Band gaps of crystals of space group I-4

This table gives calculated values of the band gaps for 10 crystals of space group I-4, obtained with HSE06 in VASP 6.6.1. The crystal structures were relaxed beforehand with r2SCAN. Unlike the calculated properties, the mean atomic mass requires nothing beyond the formula.

| crystal | mean atomic mass (u) | band gap (eV) |
|---|---|---|
| Al4GaAs5 | 55 | 2.114 |
| Al4GaN5 | 25 | 4.611 |
| Al2CuAuTe4 | 103 | 1.735 |
| HfZnCu2S4 | 62 | 2.443 |
| Al4GaP5 | 33 | 2.303 |
| GaAsS4 | 45 | 2.925 |
| ZnCu2SiS4 | 44 | 3.035 |
| Al4GaSb5 | 79 | 1.685 |
| Zn2SiSnAs4 | 72 | 1.374 |
| Li2CuPS4 | 30 | 3.377 |

Al4GaN5 has the largest band gap in the table (4.611 eV). The smallest band gap is found for Zn2SiSnAs4 (1.374 eV). As a rule, a higher mean atomic mass goes with a smaller band gap, though not in every case. Al2CuAuTe4 and Zn2SiSnAs4 run against this tendency. Although the mean atomic mass of Al2CuAuTe4 is higher, 103 u as against 72 u, its band gap (1.735 eV) is larger than that of Zn2SiSnAs4 (1.374 eV). Likewise, GaAsS4 has a higher mean atomic mass than Al4GaP5 (45 u versus 33 u), while the band gap of GaAsS4 is larger (2.925 eV versus 2.303 eV). In the series Al4GaN5 4.611 eV, Al4GaP5 2.303 eV, Al4GaAs5 2.114 eV, Al4GaSb5 1.685 eV, one element is replaced at each step by the next element down its group, and the band gap decreases every time.